# Band gap and surface energy in films that contain gallium

Using VASP and PBE, I worked out the band gap and surface energy of 9 films that contain gallium. The results are gathered in the table.

\begin{tabular}{lrrrr}
\hline
crystal & crystal structure & film & band gap (eV) & surface energy (J/m²) \\
\hline
Ga2O3(100) & C2/m & 12.1 Å & 2.0 & 0.460 \\
GaCuTeSe(010) & Cc & 8.3 Å & 1.0 & 0.287 \\
Li4GaNi5(110) & P4/m & 4.4 Å & 0.0 & 1.137 \\
Al2Ga3AsP4(100) & Imm2 & 5.9 Å & 0.5 & 0.814 \\
GaNi2As(100) & Pmn2\_1 & 6.9 Å & 0.0 & 1.199 \\
Al2Ga3As4P(11-20) & R3m & 8.1 Å & 1.2 & 0.632 \\
TiGa6W(010) & C2/m & 5.7 Å & 0.0 & 1.286 \\
AlGa2Sb2As(11-20) & P3m1 & 4.3 Å & 1.3 & 0.379 \\
Li3GaIn(11-20) & R3m & 4.6 Å & 0.0 & 0.602 \\
\hline
\end{tabular}

- Of all the crystals in the table, TiGa6W(010) has the highest surface energy, 1.286 J/m². The lowest surface energy, 0.287 J/m², belongs to GaCuTeSe(010).
- Crystals with a larger band gap mostly turn out to have a lower surface energy.
- The rule does not hold for Ga2O3(100) compared with GaCuTeSe(010). Its band gap is larger (2.0 eV versus 1.0 eV), but its surface energy is higher (0.460 J/m² versus 0.287 J/m²).